Calculated layer spacing and energy above the bulk of sheets that contain tungsten

Calculations with MACE-MPA-0+D3(BJ) in MACE gave the layer spacing and energy above the bulk of 11 sheets that contain tungsten, which are listed in the table.

```
crystal	form	layer spacing (Å)	energy above the bulk (J/m²)
WTeSe	2 layers	6.6050	0.681
WS2	5 layers	6.2354	0.504
WTeS	5 layers	6.6591	0.718
WMoSe4	5 layers	6.6010	0.507
WMoTeS3	2 layers	6.5576	0.520
WMoS4	4 layers	6.2077	0.517
WMoSeS3	2 layers	6.2583	0.509
WMo2Se3S3	2 layers	6.3383	0.536
WMoTe4	3 layers	7.0235	0.556
W2MoSe3S3	2 layers	6.3807	0.515
WSe2	3 layers	6.6044	0.520
```

The highest energy above the bulk in the table belonged to WTeS (0.718 J/m²), the lowest to WS2 (0.504 J/m²). The layer spacing mostly rose with the energy above the bulk across the table. WMoS4 (energy above the bulk 0.517 J/m², layer spacing 6.2077 Å) and WMoSe4 (energy above the bulk 0.507 J/m², layer spacing 6.6010 Å) did not fit: the crystal with the higher energy above the bulk had the smaller layer spacing. The mean energy above the bulk was 0.619 J/m² for the 4 crystals that contain tellurium and 0.515 J/m² for all other entries.